Calculated density, volume per atom and formation energy of crystals that contain tantalum

Listed below are 11 crystals that contain tantalum, each with its density, volume per atom and formation energy, all calculated with PBE as implemented in VASP 6.6.1.

| crystal | structure | density (g/cm³) | volume per atom (Å³) | formation energy (eV/atom) |
|---|---|---|---|---|
| TaNbSb2 | Cm | 10.03 | 21.407 | -0.05 |
| YTaS2 | R-3m | 7.60 | 18.245 | -1.05 |
| Ta3V | Cmmm | 14.33 | 17.200 | 0.04 |
| TiTaSi4 | F222 | 6.55 | 14.421 | -0.52 |
| HfTaNb2C4 | P-6m2 | 9.07 | 13.577 | -0.55 |
| TaNi2Ru | P4/mmm | 12.55 | 13.217 | -0.32 |
| NaLiTaO2 | P3m1 | 6.28 | 12.846 | -1.62 |
| Li2TaNbO6 | P4mm | 5.00 | 12.746 | -2.61 |
| Ta4C3 | R3m | 14.49 | 12.436 | -0.61 |
| Zr3Ta2Nb2N7 | R3m | 9.62 | 11.338 | -1.29 |
| Na3TaH6O7 | R3 | 3.47 | 10.361 | -1.63 |

A larger volume per atom is, for the most part, accompanied by a higher formation energy. YTaS2 departs from this tendency. Its volume per atom is larger than that of TaNi2Ru (18.245 Å³ against 13.217 Å³), yet its formation energy is lower (-1.05 eV/atom against -0.32 eV/atom). PBE usually gives volumes slightly larger than measured, and hence densities slightly too low.